### Calculated effective hole masses across crystals that contain titanium

Using CP2K with LDA, we calculated the effective hole masses of 17 crystals that contain titanium, and the results are collected in the table. Values of mean atomic mass follow from the formula alone. Not all of these crystals need be makeable, and calculations of this kind do not decide that. Some exist only on paper.

```
crystal	structure	hole mass (mₑ)	mean atomic mass (u)
TiSi2C3	P3m1	0.69	23
PbTiO3	P4mm	0.43	61
YTi2AgO6	I-42m	1.77	39
TiSiS4	P-4m2	0.96	34
Ti2InAgO6	I-42m	2.08	41
TiSiO4	P-42_1m	1.82	23
ZrTiPb2O6	P4mm	0.47	65
MgTiO3	Imma	0.94	24
Zr3TiSe2O6	Pm	0.53	48
MgTi2GeO6	R3	5.54	29
ZrTiGe2O6	I4mm	0.60	38
TiAsCl	P3m1	1.56	53
La3Ti2N3O4	I-4m2	0.55	52
ZrTiPb2O6	R3m	0.58	65
Ti2SnPb3O9	P4mm	0.52	65
TiSnPb2O6	I4mm	0.57	68
ScTiInSiO7	P1	1.63	32
```

Sorting by mean atomic mass shows a tendency: the higher the mean atomic mass, the smaller the effective hole mass, with some departures. Consider Ti2InAgO6 and TiSi2C3. Although the mean atomic mass of Ti2InAgO6 is higher (41 u against 23 u), its effective hole mass is larger: 2.08 mₑ against 0.69 mₑ. Values of effective hole mass range from 0.43 mₑ for PbTiO3 up to 5.54 mₑ for MgTi2GeO6.